Listed: minimum direct gaps of 9 crystals that contain gallium, computed with r2SCAN+rVV10 in VASP. The crystal structures had been relaxed with a different method, PBEsol, before these calculations. The mean atomic mass is not a calculated result. It follows from the formula.

| crystal | structure | minimum direct gap (eV) | mean atomic mass (u) |
|---|---|---|---|
| Ga3In2As5 | R3m | 0.2 | 81.34 |
| GaInO3 | P6_3/mmc | 2.4 | 46.51 |
| Al4GaSb5 | Imm2 | 1.5 | 78.65 |
| Ga3Sb2P | I-4m2 | 0.5 | 80.61 |
| GaInCu2O4 | P2/m | 0.9 | 46.95 |
| ScAlGaN3 | P3m1 | 2.5 | 30.61 |
| Ga3In2N5 | R3m | 0.5 | 50.88 |
| Ga4Sb2AsP | Cm | 0.6 | 78.54 |
| AlGa5N6 | P3m1 | 2.6 | 38.30 |

Where the mean atomic mass is higher, the minimum direct gap is usually smaller. Against this trend, the minimum direct gap of Al4GaSb5 (1.5 eV) is larger than that of Ga3In2N5 (0.5 eV), even though the mean atomic mass of Al4GaSb5 (78.65 u) is higher than that of Ga3In2N5 (50.88 u). The largest minimum direct gap is found for AlGa5N6 (2.6 eV), the smallest for Ga3In2As5 (0.2 eV). Similar mean atomic mass does not imply similar minimum direct gap, as shown by GaInO3 (46.51 u, 2.4 eV) and GaInCu2O4 (46.95 u, 0.9 eV).